Reading a table of crystals that contain ruthenium: mean nearest-neighbour distance and elastic constant C11

The mean nearest-neighbour distance and elastic constant C11 of 7 crystals that contain ruthenium appear in the table that follows. They come from calculations with rev-vdW-DF2, carried out in VASP.

```json
[
  {"crystal": "CoRu2Sn (Heusler)", "mean nearest-neighbour distance (Å)": 2.66, "C11 (GPa)": 259.7},
  {"crystal": "FeRu2Sn (Heusler)", "mean nearest-neighbour distance (Å)": 2.68, "C11 (GPa)": 305.4},
  {"crystal": "RuSe2 (Pa-3)", "mean nearest-neighbour distance (Å)": 2.49, "C11 (GPa)": 319.3},
  {"crystal": "AlRu (CsCl type)", "mean nearest-neighbour distance (Å)": 2.59, "C11 (GPa)": 328.1},
  {"crystal": "PtRu3 (Cu3Au type)", "mean nearest-neighbour distance (Å)": 2.70, "C11 (GPa)": 512.9},
  {"crystal": "RuS2 (Pa-3)", "mean nearest-neighbour distance (Å)": 2.27, "C11 (GPa)": 415.6},
  {"crystal": "RuSi (CsCl type)", "mean nearest-neighbour distance (Å)": 2.54, "C11 (GPa)": 511.5}
]
```

No clear tendency links the elastic constants C11 to the mean nearest-neighbour distances of these crystals. No crystal in the table exceeds the elastic constant C11 of PtRu3, which is 512.9 GPa, and none falls below that of CoRu2Sn, which is 259.7 GPa.